We calculated the elastic constant C12, Young's modulus and formation energy of 14 crystals that contain germanium with LDA. The calculations were run in CP2K, and the results are collected in the table below.

```
crystal            C12 (GPa)  Young's modulus (GPa)  formation energy (eV/atom)
GeSn2C (R3m)              50                 107.16                        0.72
Ge7C (P3m1)               52                 142.25                        0.36
GePb2 (fluorite)          43                  13.05                        0.18
Ge2Sn (P3m1)              34                  98.42                        0.06
GeAs2Te3S (R3m)           34                  70.69                       -0.07
GeTe (R3m)                20                  82.02                       -0.07
Ge4Te3Se (R3m)            23                  78.98                       -0.09
Ge2TeSe (P4/mmm)          61                 118.67                       -0.10
NiGe2 (fluorite)         106                  96.96                       -0.13
ZnGeN2 (R-3m)            130                 275.46                       -0.13
Ge2SnTe2Se (P3m1)         24                  71.54                       -0.15
Ge2SeS (P4/mmm)           69                 130.54                       -0.26
CaGe2 (R-3m)              36                  92.90                       -0.53
La2GeI2 (R-3m)            18                  37.48                       -1.50
```

The elastic constant C12 and the Young's modulus tend to go together here. Where the elastic constant C12 is higher, the Young's modulus is mostly higher as well. GePb2 and GeTe show an exception. The elastic constant C12 is higher for GePb2 (43 GPa, against 20 GPa for GeTe), yet the Young's modulus of GePb2 is lower: 13.05 GPa against 82.02 GPa. Another case that does not follow the tendency involves NiGe2 and Ge7C. With 106 GPa, the elastic constant C12 of NiGe2 is higher than the 52 GPa of Ge7C, while the Young's modulus of NiGe2 is lower, 96.96 GPa against 142.25 GPa. Of the crystals listed, ZnGeN2 has the highest elastic constant C12, at 130 GPa, and La2GeI2 has the lowest elastic constant C12, at 18 GPa.